### Crystals of space group Cmmm: net spin moments per atom

I calculated the net spin moments per atom for 16 crystals of space group Cmmm with LDA, using SIESTA 5.4.2, and put the results in the table below. The atomic positions and cells were relaxed with PBE first, and the calculations here were run on those structures. The mean atomic mass is taken from the formula, not from any of the calculations.

| crystal | net moment per atom (μB) | mean atomic mass (u) |
|---|---|---|
| IrMoO4 | 0.000 | 59 |
| TaFeS4 | 0.000 | 61 |
| Mn2AlC2 | 0.000 | 32 |
| Al6CoIr5 | 0.012 | 98 |
| VMoSe4 | 0.046 | 77 |
| VWSe4 | 0.089 | 92 |
| VBiN2F2 | 0.156 | 54 |
| CsRbFe4As4 | 0.284 | 74 |
| CoCu2Pt | 0.500 | 95 |
| CoRu | 1.067 | 80 |
| FeCoPd2 | 1.387 | 82 |
| FeCoPt2 | 1.388 | 126 |
| Fe4Co3Pd | 2.105 | 63 |
| Fe4Co3Pt | 2.115 | 74 |
| FeCo | 2.162 | 57 |
| Fe7Co | 2.217 | 56 |

Averaged over the 9 crystals that contain cobalt, the net spin moment per atom is 1.439 μB, compared with 0.082 μB for the others. As far as this table goes, the net spin moment per atom doesn't follow the mean atomic mass in any consistent way.